## Point defects in crystals that contain tellurium: maximum gap near the Fermi level and distance to the site's neighbours

The table below lists the maximum gap near the Fermi level and distance to the site's neighbours of 8 point defects in crystals that contain tellurium, all calculated with WC in SIESTA.

```
crystal      crystal structure                                             defect  max. gap near the Fermi level (eV)  mean distance to neighbours (Å)
Zn5TeSe2S2               I-4m2                                             20% Al                                1.00                             2.36
Na6MnTe4                P6_3mc                                           12.5% Sb                                0.90                             2.64
Ga2TeSe                      –                                      25% Sb, sheet                                0.88                             2.70
Bi2Sb2Te3S3                  –                  Ti-doped, sheet, cell of 20 atoms                                0.85                             2.74
KLiTe                   P4/nmm  12.5% Co, +1.5% biaxial strain in the (001) plane                                0.64                             2.74
CdTe                  wurtzite                                           12.5% Al                                0.58                             2.74
ScTeI                        –                                      25% Sb, sheet                                0.58                             2.88
Cd5Te4S                    R3m                          I-doped, cell of 30 atoms                                0.30                             3.03
```

Of all entries, I-doped Cd5Te4S has the largest distance to the site's neighbours at 3.03 Å, and Zn5TeSe2S2 with 20% Al has the smallest distance to the site's neighbours at 2.36 Å. There is a general tendency for the maximum gap near the Fermi level to be smaller in crystals whose distance to the site's neighbours is larger.